Computed mean nearest-neighbour distance and density of states near the Fermi level of crystals of two elements

Listed below are the mean nearest-neighbour distance and density of states near the Fermi level of 12 crystals of two elements. The values were calculated with VASP at the r2SCAN level.

| crystal | mean nearest-neighbour distance (Å) | DOS within 0.2 eV of the Fermi level (states/eV per atom) |
|---|---|---|
| Ti2Ta (Cmcm) | 2.7775 | 1.16 |
| VO2 (rutile) | 1.9134 | 0.46 |
| ZrSi2 (Cmcm) | 2.5705 | 0.22 |
| In2Bi (antifluorite) | 3.2301 | 0.71 |
| TiOs (CsCl type) | 2.6702 | 0.18 |
| Cu2Pb (I4/mmm) | 2.6305 | 0.39 |
| Al2Ni (CdI2 type) | 2.4564 | 0.39 |
| IrPb (NiAs type) | 2.7823 | 0.44 |
| InAu3 (Pmmn) | 2.9166 | 0.29 |
| TiIr (Pmma) | 2.6593 | 0.68 |
| GaSn (Aem2) | 2.6897 | 0.37 |
| HfH2 (fluorite) | 2.0317 | 0.39 |

The upper end of the density of states near the Fermi level range is occupied by Ti2Ta (1.16 states/eV per atom) and the lower end by TiOs (0.18 states/eV per atom). The mean nearest-neighbour distances are not ordered in any evident manner by the densities of states near the Fermi level. A mean density of states near the Fermi level of 0.67 states/eV per atom is found for the 3 crystals that contain titanium, and of 0.41 states/eV per atom for the others.